Calculated Debye temperature, lattice parameter a and Young's modulus of crystals of the CsCl type

For 10 crystals of the CsCl type, the Debye temperature, lattice parameter a and Young's modulus were calculated with LDA, using GPAW, and are collected in the following table.

```
crystal  elastic Debye temperature (K)  a (Å)  Young's modulus (GPa)
AlNi                            538.10  2.834                 216.16
RuSi                            536.60  2.897                 318.07
NiGe                            202.35  2.900                  48.91
AlIr                            380.89  2.971                 267.01
RuGe                            393.79  2.978                 227.83
InNi                            301.14  3.059                 130.28
HfCo                            266.91  3.080                 140.36
ZrRu                            386.20  3.202                 222.70
ScPt                            254.97  3.230                 123.21
CaCd                            240.59  3.702                  57.68
```

The Young's modulus and the Debye temperature broadly rise together: the crystals with a higher Young's modulus mostly have a higher Debye temperature. Against this tendency, AlIr has a higher Young's modulus than AlNi (267.01 GPa against 216.16 GPa) and still a lower Debye temperature (380.89 K against 538.10 K). A mean Debye temperature of 438.86 K is found for the 3 crystals that contain ruthenium, compared with 312.14 K for the rest. Of all crystals listed, AlNi has the highest Debye temperature, at 538.10 K, and NiGe the lowest, at 202.35 K.